What follows is a table of band gaps for 11 crystals that contain beryllium, computed with LDA in ABINIT. All calculations start from structures already relaxed with PBEsol. Unlike the other columns, the mean atomic mass follows from the formula alone.

```
crystal              band gap (eV)  mean atomic mass (u)
BeO (wurtzite)                 7.6                    13
KBe2BO3F2 (R32)                6.0                    17
KBe2BO3F2 (R-3c)               5.9                    17
MgBe2N2 (P-3m1)                4.1                    14
BeS (wurtzite)                 3.4                    21
BeSe (wurtzite)                3.1                    44
Be2C (antifluorite)            1.2                    10
Ti4Be3Ru (Im-3m)               0.0                    40
TiBe (CsCl type)               0.0                    28
Ti4BeRu3 (Im-3m)               0.0                    63
Ti2BeRu (P4/mmm)               0.0                    51
```

With only one element changing down its group, BeO 7.6 eV, BeS 3.4 eV, BeSe 3.1 eV, the band gap falls each time. In general, a higher mean atomic mass goes with a smaller band gap in this table. Compare KBe2BO3F2 (R32) with Be2C: KBe2BO3F2 (R32) has the higher mean atomic mass, 17 u against 10 u, while its band gap of 6.0 eV is larger than the 1.2 eV of Be2C. Splitting the table, the 3 crystals that contain oxygen average 6.5 eV in band gap, and the others 1.5 eV.